# Crystals that contain oxygen and their calculated density, mean nearest-neighbour distance and minimum direct gap

Using the unnamed code at the r2SCAN+SOC level, the density, mean nearest-neighbour distance and minimum direct gap were computed for 19 crystals that contain oxygen, and the table below reports them.

```
crystal    structure  density (g/cm³)  mean nearest-neighbour distance (Å)  minimum direct gap (eV)
Ba3ZnN2O      P4/mmm             5.60                                2.283                     0.59
KZr2BiO6       Fm-3m             6.16                                2.241                     0.73
KHf2BiO6       Fm-3m             8.39                                2.224                     0.83
Ba2HfPbO6     P4/mmm             8.31                                2.270                     1.17
WTeO6         P4/mmm             6.29                                1.886                     1.31
KBiO2           R-3m             6.66                                2.522                     1.73
SnO2            Pbca             6.61                                2.045                     2.03
BaTiO3          P4mm             5.97                                2.085                     2.67
HfSnO4      I4_1/amd             7.70                                1.961                     3.13
BaHf2PbO6     P4/mmm             9.24                                2.248                     3.14
CaTi2PbO6       P4mm             5.90                                1.982                     3.22
Zr3HfO8       P4/mmm             7.34                                2.198                     3.92
HfO2            Pnma            11.78                                2.137                     3.93
SrMoO4        I4_1/a             4.69                                1.909                     4.16
BaMoO4        I4_1/a             4.91                                1.935                     4.50
Li7SbO6           R3             3.45                                1.916                     4.69
TiSi2O6         C222             2.37                                1.635                     4.76
ZrHf3O8        I-42m             9.37                                2.058                     5.07
HfSiO4      I4_1/amd             6.95                                1.705                     6.36
```

The largest mean nearest-neighbour distance in this set belongs to KBiO2 (2.522 Å), and the smallest mean nearest-neighbour distance belongs to TiSi2O6 (1.635 Å). The two properties tend to move in opposite directions: where the mean nearest-neighbour distance is larger, the minimum direct gap is usually smaller. One exception is HfO2 compared with WTeO6. Although the mean nearest-neighbour distance of HfO2 is larger, at 2.137 Å against 1.886 Å, its minimum direct gap of 3.93 eV is larger than the 1.31 eV of WTeO6.